Crystals that contain carbon: mean nearest-neighbour distance, shear modulus and Poisson's ratio

Calculations with PBE in the unnamed code gave the mean nearest-neighbour distance, shear modulus and Poisson's ratio of the 10 crystals that contain carbon listed here.

```
crystal    structure  mean nearest-neighbour distance (Å)  shear modulus (GPa)  Poisson's ratio
Hf2SiC        P4/mmm                               2.5079                95.83           0.2430
Nb2SiC        P4/mmm                               2.4194               110.32           0.2635
Ta2SiC        P4/mmm                               2.4146               115.74           0.2689
Hf4C3N         Pm-3m                               2.3129               190.96           0.1890
GeSn4C3        P-43m                               2.3035                54.27           0.2491
SiGe3Sn3C        R3m                               2.2875                30.33           0.2853
V2SiC         P4/mmm                               2.2735                88.96           0.2956
Nb2WCN2         P3m1                               2.2054               220.60           0.2261
HfTi5W2C8       C2/m                               2.1725               199.07           0.2081
WSi3C4          P3m1                               1.9125               146.39           0.2272
```

No crystal in the table exceeded V2SiC in Poisson's ratio, which came to 0.2956, and none fell below Hf4C3N, at 0.1890. Crystals with a higher Poisson's ratio tended to have a lower shear modulus. The tendency did not hold for Ta2SiC and Hf2SiC. With a higher Poisson's ratio (0.2689 against 0.2430), Ta2SiC nevertheless had the higher shear modulus of the two (115.74 GPa against 95.83 GPa).